Calculated formation energy, density, density of states near the Fermi level and volume per atom are tabulated for 18 crystals of space group R-3m that contain copper. Calculations were done with PBEsol in GPAW 26.7.0.

| crystal | formation energy (eV/atom) | density (g/cm³) | DOS within 0.2 eV of the Fermi level (states/eV per atom) | volume per atom (Å³) |
|---|---|---|---|---|
| LaCu2Si | -0.416 | 6.8 | 0.58 | 18.06 |
| InCu3O2 | -0.395 | 6.1 | 0.09 | 15.36 |
| AlGaCu | -0.149 | 5.6 | 0.29 | 15.77 |
| FeCu | 0.162 | 8.8 | 0.88 | 11.33 |
| Cu2PSe | 0.038 | 6.6 | 0.53 | 14.90 |
| Ni4CuAgSn2 | -0.132 | 9.9 | 0.52 | 13.47 |
| CuRu | 0.308 | 10.8 | 1.12 | 12.61 |
| ZnCu | -0.070 | 8.6 | 0.27 | 12.43 |
| Al2Cu5Rh | -0.236 | 7.9 | 0.31 | 12.39 |
| TaCu | 0.273 | 13.4 | 0.76 | 15.11 |
| CuAg | 0.112 | 10.0 | 0.29 | 14.25 |
| CuPTe2 | 0.083 | 7.0 | 0.36 | 20.85 |
| Al2NiCu5 | -0.205 | 7.5 | 0.33 | 11.90 |
| SrGaCu2 | -0.247 | 5.8 | 0.48 | 20.49 |
| InCuI4 | -0.264 | 5.7 | 0.95 | 33.51 |
| NaCu4Bi2 | 0.014 | 8.3 | 0.35 | 19.79 |
| Cu5Ir | 0.434 | 10.9 | 0.63 | 12.94 |
| CuRh | 0.080 | 10.8 | 1.34 | 12.75 |

Of all entries, TaCu has the highest density (13.4 g/cm³) and AlGaCu the lowest (5.6 g/cm³). Where the formation energy is higher, the density is usually higher as well. Compare AlGaCu (formation energy -0.149 eV/atom, density 5.6 g/cm³) with LaCu2Si (formation energy -0.416 eV/atom, density 6.8 g/cm³). AlGaCu has the higher formation energy, yet the lower density. Another exception is given by CuPTe2 and Ni4CuAgSn2. The formation energy of CuPTe2 is higher, at 0.083 eV/atom against -0.132 eV/atom, but its density of 7.0 g/cm³ is lower than that of Ni4CuAgSn2, which is 9.9 g/cm³.